## Computed Fermi velocity, volume per atom and lattice parameter c of crystals of the CdI2 type

All 20 crystals of the CdI2 type in the table were calculated in VASP with r2SCAN+rVV10, and the Fermi velocity, volume per atom and lattice parameter c given are the resulting values.

| crystal | mean Fermi velocity (×10⁵ m/s) | volume per atom (Å³) | c (Å) |
|---|---|---|---|
| NiTe2 | 5.875 | 22.7 | 5.302 |
| PdS2 | 3.747 | 17.6 | 4.806 |
| RhTe2 | 6.399 | 24.1 | 5.431 |
| IrRu2 | 6.132 | 13.7 | 6.591 |
| NiSe2 | 4.741 | 18.1 | 4.990 |
| IrTe2 | 5.881 | 24.5 | 5.448 |
| RuSe2 | 2.899 | 19.4 | 5.312 |
| SiTe2 | 5.229 | 28.1 | 6.779 |
| MoS2 | 3.930 | 17.9 | 5.973 |
| VS2 | 3.065 | 17.1 | 5.838 |
| CuBr2 | 1.706 | 23.3 | 5.989 |
| WMo2 | 8.093 | 15.6 | 2.727 |
| PtRu2 | 5.401 | 14.1 | 6.674 |
| TaS2 | 5.438 | 19.5 | 5.944 |
| TaSe2 | 5.202 | 22.3 | 6.321 |
| WS2 | 4.566 | 18.1 | 6.046 |
| CuRu2 | 4.178 | 13.1 | 6.406 |
| FeBr2 | 1.539 | 24.5 | 6.192 |
| PdSe2 | 5.357 | 19.9 | 4.906 |
| Te2C | 7.035 | 21.1 | 6.553 |

Of all the entries, SiTe2 comes out with the largest lattice parameter c (6.779 Å) and WMo2 with the smallest lattice parameter c (2.727 Å). Across these crystals, the volume per atom and the lattice parameter c do not appear to be related in any obvious way.